We calculate the mean nearest-neighbour distance, surface energy, band gap and electron affinity of 11 films with (100) faces with PBE in VASP, and the following table reports the results.

```
crystal,crystal structure,film,mean nearest-neighbour distance (Å),surface energy (J/m²),band gap (eV),electron affinity (eV)
TiGeO4(100),Cmmm,9.7 Å,1.8771,0.58,1.02,6.425
MgZnF4(100),Cmmm,16.8 Å,2.0061,0.47,4.26,4.632
InTe(100),I4/mcm,8.6 Å,2.9938,0.10,0.68,4.425
Cd5Te2S3(100),I-4m2,6.6 Å,2.6142,0.29,1.06,4.120
Al2Ga3Sb2As3(100),I-4m2,8.4 Å,2.5197,0.52,0.72,4.061
BaFe2P2O8(100),P-1,4.0 Å,1.7039,0.42,0.84,4.032
Al2GaAsN2(100),P2_1,15.5 Å,2.0037,0.77,1.60,3.821
GaInP2(100),Pmn2_1,8.1 Å,2.4015,0.51,1.71,3.740
ZrTiO4(100),C2/m,10.4 Å,1.9447,0.78,2.40,3.672
HfO2(100),Pca2_1,7.9 Å,2.0010,1.18,4.08,2.982
BaLaGaO4(100),I4mm,9.9 Å,2.1369,0.81,2.05,2.310
```

- As a rule, though not without exception, the crystals with the larger electron affinity show the lower surface energy.
- TiGeO4(100) and BaFe2P2O8(100) depart from the trend. With an electron affinity of 6.425 eV, TiGeO4(100) exceeds BaFe2P2O8(100) (4.032 eV), yet the surface energy of TiGeO4(100), 0.58 J/m², is higher than that of BaFe2P2O8(100), 0.42 J/m².
- For the electron affinity, TiGeO4(100) marks the upper end of the table at 6.425 eV, and BaLaGaO4(100) marks the lower end at 2.310 eV.